# Density, formation energy and lattice parameter a for a set of crystals of space group Pm-3n

Using the unnamed code and PBEsol, we calculated the density, formation energy and lattice parameter a of 9 crystals of space group Pm-3n, and the table that follows lists them for each crystal.

```
crystal  density (g/cm³)  formation energy (eV/atom)  a (Å)
Tl3Au               13.2                        0.09  5.885
Nb3Al                7.5                       -0.18  5.144
Ta3Ir               18.3                       -0.48  5.114
Mo3Sn               10.4                        0.01  5.064
Ti3Pd                6.7                       -0.38  4.995
TiMo3                9.0                        0.00  4.988
IrMo3               13.2                       -0.10  4.940
GaMo3               10.0                       -0.20  4.912
Mn3Ga                8.8                       -0.05  4.460
```

If you compare the formation energy with the density, you will not find a consistent pattern in this table. The formation energy ranges from -0.48 eV/atom for Ta3Ir up to 0.09 eV/atom for Tl3Au.